Computed band gaps for crystals of space group Pmm2

The table below lists the band gaps of 10 crystals of space group Pmm2, calculated with r2SCAN in GPAW. The mean atomic mass follows from the chemical formula, so it does not depend on the calculations.

| crystal | mean atomic mass (u) | band gap (eV) |
|---|---|---|
| AlGaIn2Sb2As2 | 90 | 0.4 |
| Pb2SeS | 131 | 0.7 |
| Ge7Pb | 89 | 0.0 |
| Mg3Zn2Cd3O8 | 42 | 1.5 |
| TaNb2MoAs4 | 95 | 0.0 |
| Zr2TaNbN4 | 64 | 0.0 |
| Si4Ge3Sn | 56 | 0.6 |
| In4SbAsP2 | 90 | 0.2 |
| ZrWC2 | 75 | 0.0 |
| Al2In2PN3 | 45 | 0.0 |

Here the band gap varies without clear regard to the mean atomic mass.